# Density of states near the Fermi level and Grüneisen parameter of crystals of space group Pm-3m

The table lists the density of states near the Fermi level and Grüneisen parameter of 13 crystals of space group Pm-3m, all calculated with PBEsol in VASP 6.6.1.

```
crystal  DOS within 0.2 eV of the Fermi level (states/eV per atom)  Grüneisen parameter at 300 K
TiGa3N4                                                      0.266                          2.23
Ti3InN4                                                      0.465                          2.16
Ti3AlN4                                                      0.364                          1.89
CdNi3C                                                       0.816                          1.81
TiAl3N4                                                      0.167                          1.76
Zr4C3N                                                       0.198                          1.68
Sc3GaO                                                       0.579                          1.56
MgNi3B                                                       0.748                          1.50
Sc3InN                                                       0.462                          1.37
Ti3CdC                                                       0.694                          1.28
Ca3GeN                                                       0.743                          1.25
Lu3InC                                                       0.140                          1.23
La3AlN                                                       0.534                          0.99
```

- Of the crystals in the table, TiGa3N4 has the largest Grüneisen parameter, at 2.23, while La3AlN has the smallest, at 0.99.
- The Grüneisen parameter does not follow the density of states near the Fermi level in any clear way here.
- Ti3InN4 and Sc3InN have nearly the same density of states near the Fermi level, 0.465 states/eV per atom and 0.462 states/eV per atom, but clearly different Grüneisen parameters, 2.16 and 1.37.